The table lists 14 point defects in crystals that contain selenium. For each, the maximum shift of a host atom and maximum gap near the Fermi level come from PBEsol calculations run in VASP.

| crystal | crystal structure | defect | max. shift of a host atom (Å) | max. gap near the Fermi level (eV) |
|---|---|---|---|---|
| CaSeO4 | I4_1/a | O vacancy, cell of 23 atoms | 0.2 | 2.89 |
| ZnBeSe2 | P3m1 | Be-on-Zn antisite, cell of 36 atoms | 0.2 | 2.28 |
| NaBiSeS | R3m | Bi vacancy, cell of 27 atoms | 0.3 | 1.65 |
| Mg6Te2SeS3 | Pmm2 | S-on-Te antisite (site 2 of 2), cell of 24 atoms | 0.3 | 1.61 |
| BeSe | wurtzite | Be interstitial, −3% biaxial strain in the (0001) plane, cell of 37 atoms | 0.5 | 1.50 |
| Zn5SeS4 | R3m | S vacancy (site 4 of 4), cell of 29 atoms | 0.6 | 1.42 |
| LiSbSe2 | R-3m | Sb vacancy, cell of 27 atoms | 0.1 | 1.03 |
| ZrHf2Se3S3 | – | Se vacancy (next to 1 Hf and 2 Zr), sheet, cell of 26 atoms | 0.3 | 0.93 |
| ZnSe2 | Pa-3 | Zn vacancy, cell of 23 atoms | 0.1 | 0.65 |
| Na6AsPSe8 | P-4 | Na vacancy (site 1 of 4), cell of 31 atoms | 0.5 | 0.62 |
| ZnCd4Te4Se | R3m | Te vacancy (site 3 of 4), cell of 29 atoms | 0.7 | 0.61 |
| Zn2TeSe | P3m1 | Zn vacancy (next to 1 Se and 3 Te), +3% biaxial strain in the (0001) plane, cell of 35 atoms | 0.2 | 0.44 |
| Mg3TeSe2 | P-3m1 | Cu interstitial, cell of 55 atoms | 0.2 | 0.44 |
| AlTlSeS | R3m | S vacancy, cell of 27 atoms | 0.3 | 0.25 |

Of the crystals in the table, the O vacancy in CaSeO4 has the largest maximum gap near the Fermi level, 2.89 eV, and the S vacancy in AlTlSeS the smallest maximum gap near the Fermi level, 0.25 eV. For this set, the maximum gap near the Fermi level and the maximum shift of a host atom appear unrelated.